Distance to the site's neighbours and change in volume per atom for a set of gold-doped crystals

The table lists the distance to the site's neighbours and change in volume per atom of 16 gold-doped crystals, calculated with r2SCAN in the unnamed code.

```
crystal      crystal structure                      defect  mean distance to neighbours (Å)  change in volume (%)
SiC                zinc blende  Au-doped, cell of 54 atoms                             2.12                  1.50
HfN                  rock salt  Au-doped, cell of 54 atoms                             2.45                  0.88
Zn3Cd3TeSe5               P3m1  Au-doped, cell of 48 atoms                             2.61                  0.41
Fe                         fcc  Au-doped, cell of 27 atoms                             2.63                  1.69
Ti2AlPt2P                  R3m  Au-doped, cell of 24 atoms                             2.63                  1.16
Cr3Rh                    Pm-3n  Au-doped, cell of 32 atoms                             2.64                  0.99
ZnCuAgSnTe4                I-4  Au-doped, cell of 40 atoms                             2.73                 -0.08
FeNiPt2                 P4/mmm  Au-doped, cell of 32 atoms                             2.75                  1.71
VIr3                    I4/mmm  Au-doped, cell of 32 atoms                             2.76                  0.78
Al                      I4/mmm  Au-doped, cell of 36 atoms                             2.83                  0.07
In7Pd3                   Im-3m  Au-doped, cell of 40 atoms                             2.87                  0.64
ScAl                 CsCl type  Au-doped, cell of 32 atoms                             2.91                  0.52
Nb3Ir                    Pm-3n  Au-doped, cell of 32 atoms                             2.92                  0.48
PbTe                 rock salt  Au-doped, cell of 32 atoms                             3.09                 -2.38
GeTe                       R3m  Au-doped, cell of 32 atoms                             3.19                 -0.63
In                      I4/mmm  Au-doped, cell of 32 atoms                             3.23                 -1.22
```

Change in volume per atom and distance to the site's neighbours are negatively correlated in this set: crystals whose change in volume per atom is larger mostly have a smaller distance to the site's neighbours. This does not apply to every pair. Au-doped FeNiPt2 has a larger change in volume per atom than Au-doped HfN (1.71 % and 0.88 %) and nevertheless a larger distance to the site's neighbours (2.75 Å and 2.45 Å).

Likewise, Au-doped VIr3 combines a larger change in volume per atom than Au-doped Zn3Cd3TeSe5 (0.78 % versus 0.41 %) with a larger distance to the site's neighbours (2.76 Å versus 2.61 Å). The distance to the site's neighbours ranges from 2.12 Å for Au-doped SiC to 3.23 Å for Au-doped In.